# Results for crystals of two elements: volume per atom, bulk modulus and density

We consider 16 crystals of two elements. Their volume per atom, bulk modulus and density were computed in the unnamed plane-wave code at the r2SCAN level and are listed below.

```
crystal    structure  volume per atom (Å³)  bulk modulus (GPa)  density (g/cm³)
Mg7Cd          P-6m2                 22.04                41.9              2.7
Ba3N        P6_3/mcm                 46.03                12.9              3.8
NiSe        P4_2/mmc                 18.52                93.7              6.2
Si7C           P-43m                 17.30               113.0              2.5
IrO2        I4_1/amd                 12.05               214.1             10.3
Ga2Ru           Fddd                 14.00               179.5              9.5
NaHg2         P6/mmm                 24.23                29.5              9.7
Mo3Si          Pm-3n                 14.57               264.9              9.0
W5Mo4          P-3m1                 15.78               298.9             15.2
HgS      zinc blende                 26.05                58.5              7.4
TaSi2         P6_422                 14.41               196.3              9.1
NaAs2    cubic Laves                 21.50                53.7              4.4
TiC      zinc blende                 13.13               173.2              3.8
Ta3Nb          Fm-3m                 18.05               195.2             14.6
InSb          P4/mmm                 27.19                50.6              7.2
NbMo            Cmme                 16.72               218.9              9.4
```

Among these crystals, the bulk modulus of W5Mo4 is highest, namely 298.9 GPa. That of Ba3N is lowest, namely 12.9 GPa. The volume per atom and the bulk modulus tend to move in opposite directions. Where the volume per atom is larger, the bulk modulus is mostly lower. Not every pair follows this. NbMo has a volume per atom of 16.72 Å³, and TiC one of 13.13 Å³. The bulk modulus of NbMo is higher, however, at 218.9 GPa compared with 173.2 GPa. Of the crystals listed, 3 contain molybdenum. Their mean bulk modulus is 260.9 GPa. The mean for the remainder is 108.6 GPa.